## Results for films with (10-10) faces: density of states near the Fermi level and mean nearest-neighbour distance

For 18 films with (10-10) faces we calculated density of states near the Fermi level and mean nearest-neighbour distance with PBEsol, using GPAW, and collected the results in the table.

```
crystal             crystal structure                     film  DOS within 0.2 eV of the Fermi level (states/eV per atom)  mean nearest-neighbour distance (Å)
CsC8(10-10)                    P6/mmm                    8.6 Å                                                       0.60                                1.609
Nb2CN(10-10)                     R-3m                    3.6 Å                                                       0.48                                2.053
Ta3Nb3P2C4(10-10)                   –    8 Å, P at the surface                                                       0.68                                2.246
Ta3Nb3Ge2C4(10-10)                  –   8 Å, Ge at the surface                                                       0.75                                2.262
FeGe(10-10)                    P6/mmm                   14.1 Å                                                       0.69                                2.420
FeSe(10-10)                 NiAs type                    9.7 Å                                                       1.11                                2.444
WMoSi2(10-10)                   P-3m1                    8.1 Å                                                       0.66                                2.456
TaNbWP3(10-10)                      –   10 Å, W at the surface                                                       0.64                                2.458
W3Mo3Ge4P2(10-10)                   –    8 Å, P at the surface                                                       0.82                                2.479
AlP(10-10)                  NiAs type                   15.5 Å                                                       0.23                                2.488
CoPd(10-10)                         –   9 Å, Co at the surface                                                       1.57                                2.509
NiTe(10-10)                         –  10 Å, Te at the surface                                                       0.59                                2.564
CuSn(10-10)                 NiAs type                   10.7 Å                                                       0.48                                2.565
CuAuSn2(10-10)                  P-3m1                    3.7 Å                                                       0.53                                2.614
PdPt(10-10)                         –   9 Å, Pt at the surface                                                       1.50                                2.659
PtPb(10-10)                 NiAs type                   11.2 Å                                                       0.46                                2.756
LuAl3(10-10)                 P6_3/mmc                   10.5 Å                                                       0.42                                2.817
Zr(10-10)                         hcp                   16.5 Å                                                       1.20                                3.101
```

Of all entries, CoPd(10-10) has the highest density of states near the Fermi level (1.57 states/eV per atom) and AlP(10-10) the lowest density of states near the Fermi level (0.23 states/eV per atom). Knowing the density of states near the Fermi level of a crystal in this table tells little about its mean nearest-neighbour distance. With a density of states near the Fermi level of 0.60 states/eV per atom for CsC8(10-10) and 0.59 states/eV per atom for NiTe(10-10), the two are close in density of states near the Fermi level. Their mean nearest-neighbour distances, 1.609 Å and 2.564 Å, are clearly apart.